# Crystals that contain strontium: effective electron masses

For 13 crystals that contain strontium I have put together the effective electron masses below. None of these numbers are measured. They come from PBEsol calculations run in Quantum ESPRESSO 7.5. Only the mean atomic mass is not a calculated value here. It is taken from the formula of each crystal.

```
crystal     structure  electron mass (mₑ)  mean atomic mass (u)
SrBi2O6         P-31m                0.38                  66.8
Sr6GaP5      P6_3/mcm                0.33                  62.5
SrTaSbO6        F-43m                0.37                  54.0
SrSnO3            R-3                0.35                  50.9
BaSrZr2O6        Pmm2                0.57                  50.3
SrCaTiPbO6        I-4                0.42                  47.9
Sr3Ga2O6       I4/mmm                0.35                  45.3
SrHfAl2O6       I-42m                1.13                  41.6
Sr2BN2Cl         R-3m                0.41                  41.6
SrCaZr2O6       Fm-3m                0.49                  40.6
SrTi2SnO6        Amm2                0.78                  39.8
SrCaTi2O6       Fm-3m                0.53                  31.9
SrCO3            Pnma                1.01                  29.5
```

As a rough guide, the crystals whose effective electron mass is larger are mostly the ones whose mean atomic mass is lower. Compare BaSrZr2O6 with Sr2BN2Cl: the effective electron mass is 0.57 mₑ for BaSrZr2O6 and 0.41 mₑ for Sr2BN2Cl, so BaSrZr2O6 has the larger effective electron mass. Even so, its mean atomic mass of 50.3 u is higher than the 41.6 u of Sr2BN2Cl. The effective electron mass is largest for SrHfAl2O6 (1.13 mₑ) and smallest for Sr6GaP5 (0.33 mₑ).